A look at the density, maximum atomic spin moment and volume per atom of crystals that contain vanadium

I ran LDA calculations in GPAW for 13 crystals that contain vanadium, and the table collects the resulting density, maximum atomic spin moment and volume per atom.

```
crystal   structure  density (g/cm³)  max. spin moment of an atom (μB)  volume per atom (Å³)
VSe2       P6_3/mmc              6.3                              0.48                 18.49
VSe2      CdI2 type              6.4                              0.00                 18.15
V2MnInO8       C2/m              4.6                              3.32                 12.06
V2CdCuO7         C2              4.9                              0.57                 12.05
V2Mn2O7        C2/m              4.2                              3.90                 11.54
HfTi2VO8         P2              5.4                              0.79                 11.51
VFe       CsCl type              8.0                              0.72                 11.10
VMnO4          Cmcm              4.5                              1.95                 10.43
VOF             R-3              4.7                              1.81                 10.13
VBeFe2      Heusler              7.3                              0.38                  9.74
VMnO4          Cmmm              5.2                              2.34                  9.03
VFeO4          Cmmm              5.3                              1.30                  8.86
VO2        fluorite              5.5                              1.06                  8.40
```

I see a general tendency for the density to be lower when the maximum atomic spin moment is larger. It is a tendency, not a law. The rule does not hold for VO2 compared with V2CdCuO7. Its maximum atomic spin moment is larger (1.06 μB versus 0.57 μB), but its density is higher (5.5 g/cm³ versus 4.9 g/cm³). The largest maximum atomic spin moment in the table belongs to V2Mn2O7, at 3.90 μB, and the smallest to VSe2 (CdI2 type), at 0.00 μB.